Effective electron mass and lattice parameter a for a set of crystals of space group R3 that contain oxygen

I ran LDA calculations in GPAW 26.7.0 for 12 crystals of space group R3 that contain oxygen. The table gives the resulting effective electron mass and lattice parameter a for each of them.

<table>
<tr><th>crystal</th><th>electron mass (mₑ)</th><th>a (Å)</th></tr>
<tr><td>LaScAlBiO6</td><td>0.5</td><td>5.4790</td></tr>
<tr><td>Al3InO6</td><td>0.4</td><td>4.9279</td></tr>
<tr><td>Mg2SiGeO6</td><td>0.4</td><td>4.8254</td></tr>
<tr><td>MgHf2ZnO6</td><td>1.6</td><td>5.2585</td></tr>
<tr><td>Mg2TiGeO6</td><td>1.4</td><td>4.9748</td></tr>
<tr><td>MgZnSi2O6</td><td>0.4</td><td>4.7208</td></tr>
<tr><td>ScAlBi2O6</td><td>0.6</td><td>5.4908</td></tr>
<tr><td>Mg2GeSnO6</td><td>0.3</td><td>5.0786</td></tr>
<tr><td>Cd2GeSnO6</td><td>0.2</td><td>5.2625</td></tr>
<tr><td>MgZnGe2O6</td><td>0.3</td><td>4.9262</td></tr>
<tr><td>Zn2SiSnO6</td><td>0.3</td><td>5.0130</td></tr>
<tr><td>MgZnSn2O6</td><td>0.3</td><td>5.2251</td></tr>
</table>

The lattice parameter a ranges from 4.7208 Å for MgZnSi2O6 up to 5.4908 Å for ScAlBi2O6. Effective electron mass does not follow lattice parameter a here in any way I can make out. A similar lattice parameter a does not guarantee a similar effective electron mass. For MgHf2ZnO6 I get 5.2585 Å and 1.6 mₑ, for Cd2GeSnO6 5.2625 Å and 0.2 mₑ.